### Indium-doped crystals: change in volume per atom and distance to the site's neighbours

Using VASP with LDA, the change in volume per atom and distance to the site's neighbours of 13 indium-doped crystals were calculated, and they are listed in the following table.

| crystal | crystal structure | defect | change in volume (%) | mean distance to neighbours (Å) |
|---|---|---|---|---|
| MgCdTe2 | P4/mmm | In-doped, cell of 32 atoms | 0.451 | 2.9571 |
| Ag | P6_3/mmc | In-doped, cell of 36 atoms | 0.661 | 2.8587 |
| GaAlSb2 | P-4m2 | In-doped, cell of 32 atoms | 1.222 | 2.7712 |
| SiGe2Sn | P-4m2 | In-doped, cell of 32 atoms | -0.263 | 2.5640 |
| Cd2AsBr | R3m | In-doped, cell of 28 atoms | 0.750 | 2.5623 |
| ZnCd3S4 | P-43m | In-doped, cell of 32 atoms | 1.208 | 2.5068 |
| Al2CdS4 | spinel | In-doped, cell of 28 atoms | 0.706 | 2.4818 |
| GaBP2 | R3m | In-doped, cell of 28 atoms | 2.030 | 2.3964 |
| ScZnAlO4 | R3m | In-doped, cell of 28 atoms | 1.160 | 2.1576 |
| SiC | zinc blende | In-doped, cell of 54 atoms | 1.767 | 2.1064 |
| Nb3Ga3N8 | P-6 | In-doped, cell of 28 atoms | 2.159 | 2.0958 |
| MgZnSi2O6 | R3 | In-doped, cell of 40 atoms | 3.657 | 2.0947 |
| MgGa2O4 | spinel | In-doped, cell of 28 atoms | 3.739 | 2.0774 |

As a tendency, the distance to the site's neighbours decreases as the change in volume per atom increases, so crystals with a larger change in volume per atom mostly show a smaller distance to the site's neighbours. In-doped GaAlSb2 and In-doped Al2CdS4 break the pattern. The change in volume per atom is 1.222 % for In-doped GaAlSb2 and 0.706 % for In-doped Al2CdS4, yet the distance to the site's neighbours of In-doped GaAlSb2, 2.7712 Å, is larger than the 2.4818 Å of In-doped Al2CdS4.